Films that contain lithium compared by band gap and net spin moment per atom

Here are 6 films that contain lithium with their band gap and net spin moment per atom. The values come from LDA calculations run in SIESTA. The structures themselves come from an earlier relaxation with PBEsol, not with the method used here.

| crystal | crystal structure | film | band gap (eV) | net moment per atom (μB) |
|---|---|---|---|---|
| Li2VMoO4(010) | C2/m | 4.1 Å | 0.0 | 0.052 |
| Li4VNiO4F2(100) | – | 9 Å, Ni at the surface | 0.0 | 0.163 |
| LiNiO2(100) | C2/m | 7.1 Å | 0.0 | 0.213 |
| Li4VFeO4F2(100) | – | 9 Å, Fe at the surface | 0.0 | 0.306 |
| Li4VMnO4F2(100) | – | 9 Å, Mn at the surface | 0.0 | 0.334 |
| LiMnPO4(100) | I-4 | 12.1 Å | 1.3 | 0.714 |

The net spin moment per atom ranges from 0.052 μB for Li2VMoO4(010) up to 0.714 μB for LiMnPO4(100). Going up in net spin moment per atom, the band gap mostly goes up as well: a larger net spin moment per atom tends to come with a larger band gap.